Overview of Fermi velocities in crystals of space group R3m

This page collects the Fermi velocities of 6 crystals of space group R3m, as calculated with PBE in FLEUR MaX-R8.1. Structures were not relaxed in these runs but taken from a prior relaxation with PBE+D3(BJ). No calculation is needed for the mean atomic mass, which is fixed by the chemical formula.

| crystal | mean atomic mass (u) | mean Fermi velocity (×10⁵ m/s) |
|---|---|---|
| SnSeS | 76.58 | 5.58 |
| NbSe2 | 83.62 | 2.63 |
| ZrTeSe | 99.27 | 2.26 |
| ReSeS | 99.08 | 3.51 |
| SnTeS | 92.79 | 6.35 |
| VTeSe | 85.84 | 2.25 |

In this set, VTeSe has the lowest Fermi velocity, at 2.25 ×10⁵ m/s, and SnTeS the highest Fermi velocity, at 6.35 ×10⁵ m/s. Across these crystals, the mean atomic mass and the Fermi velocity do not appear to be related in any obvious way. The mean Fermi velocity is 5.15 ×10⁵ m/s for the 3 crystals that contain sulfur and 2.38 ×10⁵ m/s for all the others.